# Calculated net spin moment per atom and degree of spin polarisation near the Fermi level for crystals that contain gallium

Below are the net spin moment per atom and degree of spin polarisation near the Fermi level of 8 crystals that contain gallium. We calculated them with LDA (VWN), using FLEUR. The calculations used structures already relaxed with a different method, PBEsol.

| crystal | net moment per atom (μB) | degree of spin polarisation (%) |
|---|---|---|
| MnGaSe2I (P2/m) | 0.89 | 2.5 |
| GaFe3 (Cu3Au type) | 1.69 | 6.0 |
| MnGaSe2Br (P2/m) | 0.93 | 18.4 |
| Ga2Fe6C (P4/mmm) | 1.10 | 51.5 |
| Mn2GaB (Pmn2_1) | 0.88 | 0.5 |
| CrGa4 (Immm) | 0.36 | 35.1 |
| GaCo3Ge2 (P6/mmm) | 0.07 | 22.8 |
| Mn6GaSnC2 (P4/mmm) | 0.68 | 39.9 |

There is no clear link between net spin moment per atom and degree of spin polarisation near the Fermi level in this table. Ga2Fe6C has the highest degree of spin polarisation near the Fermi level in the table, at 51.5 %. Mn2GaB has the lowest degree of spin polarisation near the Fermi level, at 0.5 %.